The following table contains the calculated change in volume per atom, density of states near the Fermi level and distance to the site's neighbours for 11 point defects in crystals that contain germanium. All values were obtained with PBEsol in VASP 6.6.1.

| crystal | crystal structure | defect | change in volume (%) | DOS within 0.4 eV of the Fermi level (states/eV per atom) | mean distance to neighbours (Å) |
|---|---|---|---|---|---|
| Si3GeC2 | I-4m2 | 10% N | −1.454 | 0.24 | 1.886 |
| Pt2SiGe | Pmn2_1 | 12.5% Ga | −0.281 | 0.25 | 2.674 |
| WGe2SnO8 | Cmm2 | Ga-doped, cell of 24 atoms | 0.292 | 0.21 | 1.996 |
| SnGeSiC | R3m | Ga-doped, cell of 28 atoms | 0.347 | 0.11 | 1.988 |
| Si2Ge3Sn2C | Pm | 12.5% Sb | 0.356 | 0.12 | 2.349 |
| ZrTiSi2Ge2 | C2 | As-doped, cell of 36 atoms | 0.371 | 0.33 | 2.964 |
| Ti3MoSi3Ge | Pmm2 | 8.33% Ga, −2.4% biaxial strain in the (001) plane | 0.433 | 0.64 | 2.750 |
| Si4GeC3 | P-43m | Al-doped, cell of 32 atoms | 0.543 | 0.19 | 2.130 |
| Si2GeC | Cm | 8.33% Ga | 0.544 | 0.15 | 2.069 |
| Si4GeSnC4 | R3m | 8.33% B | 1.671 | 0.11 | 1.990 |
| Pd2Pt2GeSn | Pmmm | 12.5% In | 1.677 | 0.31 | 2.784 |

A similar distance to the site's neighbours did not imply a similar density of states near the Fermi level: Ti3MoSi3Ge with 8.33% Ga (2.750 Å) and Pd2Pt2GeSn with 12.5% In (2.784 Å) had values of density of states near the Fermi level of 0.64 states/eV per atom and 0.31 states/eV per atom, respectively. The density of states near the Fermi level tended to be higher where the distance to the site's neighbours was larger, with some exceptions. For Si2Ge3Sn2C with 12.5% Sb and Si3GeC2 with 10% N, the relation was reversed: Si2Ge3Sn2C with 12.5% Sb had the larger distance to the site's neighbours (2.349 Å, compared with 1.886 Å), yet its density of states near the Fermi level (0.12 states/eV per atom) was lower than that of Si3GeC2 with 10% N (0.24 states/eV per atom).